Crystals of space group R3m that contain selenium compared by minimum direct gap and lattice parameter a

For 12 crystals of space group R3m that contain selenium we calculated the minimum direct gap and lattice parameter a with r2SCAN+D4, running VASP 6.6.1, and the results are summarised below. The mean atomic mass is not a calculated result but follows from the formula.

<table>
<tr><th>crystal</th><th>minimum direct gap (eV)</th><th>a (Å)</th><th>mean atomic mass (u)</th></tr>
<tr><td>Sb2TeSeS</td><td>0.9</td><td>4.07</td><td>96</td></tr>
<tr><td>Sb2TeSe2</td><td>0.6</td><td>4.12</td><td>106</td></tr>
<tr><td>ZnCdSe2</td><td>1.2</td><td>4.14</td><td>84</td></tr>
<tr><td>Zn4CdSe2S3</td><td>1.8</td><td>3.93</td><td>63</td></tr>
<tr><td>Zn2Cd2Te3Se</td><td>1.0</td><td>4.38</td><td>102</td></tr>
<tr><td>BiSbTe2Se</td><td>0.4</td><td>4.26</td><td>133</td></tr>
<tr><td>InSe</td><td>0.8</td><td>4.03</td><td>97</td></tr>
<tr><td>Ga2SeS</td><td>1.8</td><td>3.67</td><td>63</td></tr>
<tr><td>Be4CdSe2S3</td><td>2.5</td><td>3.63</td><td>40</td></tr>
<tr><td>Sb2Te2Se</td><td>0.5</td><td>4.20</td><td>116</td></tr>
<tr><td>Cd2TeSe</td><td>0.7</td><td>4.47</td><td>108</td></tr>
<tr><td>InBiSe3</td><td>1.1</td><td>4.05</td><td>112</td></tr>
</table>

Of these crystals, Cd2TeSe has the largest lattice parameter a, at 4.47 Å, whilst Be4CdSe2S3 has the smallest lattice parameter a, at 3.63 Å. The mean atomic mass generally follows the lattice parameter a: where one is larger, the other is usually higher. One exception is ZnCdSe2, whose lattice parameter a of 4.14 Å is larger than the 4.05 Å of InBiSe3, whilst its mean atomic mass, 84 u, is lower than 112 u. Averaged over the 4 crystals that contain sulfur, the lattice parameter a is 3.83 Å. For the others it is 4.21 Å.